Crystals of space group Fdd2: density, band gap and mean nearest-neighbour distance

The table lists the density, band gap and mean nearest-neighbour distance of 6 crystals of space group Fdd2, calculated with r2SCAN in VASP 6.6.1. Unlike the other columns, the mean atomic mass follows from the chemical formula rather than from calculation.

```
crystal,mean atomic mass (u),density (g/cm³),band gap (eV),mean nearest-neighbour distance (Å)
TiAlSi,34,3.7,0.0,2.62
Sr2AlPd2,83,5.6,0.0,2.79
Au2O3,88,11.1,1.2,1.98
Au2S3,98,7.8,0.3,2.35
Cs2Se,115,3.9,2.3,3.53
Au2Se3,126,8.8,0.0,2.49
```

The largest mean nearest-neighbour distance is found for Cs2Se, the smallest mean nearest-neighbour distance for Au2O3. A higher density is mostly accompanied by a smaller mean nearest-neighbour distance. Compared with TiAlSi, Sr2AlPd2 has a higher density (5.6 g/cm³ against 3.7 g/cm³), while its mean nearest-neighbour distance is larger (2.79 Å against 2.62 Å). The mean nearest-neighbour distance increases steadily in the series Au2O3 1.98 Å, Au2S3 2.35 Å, Au2Se3 2.49 Å.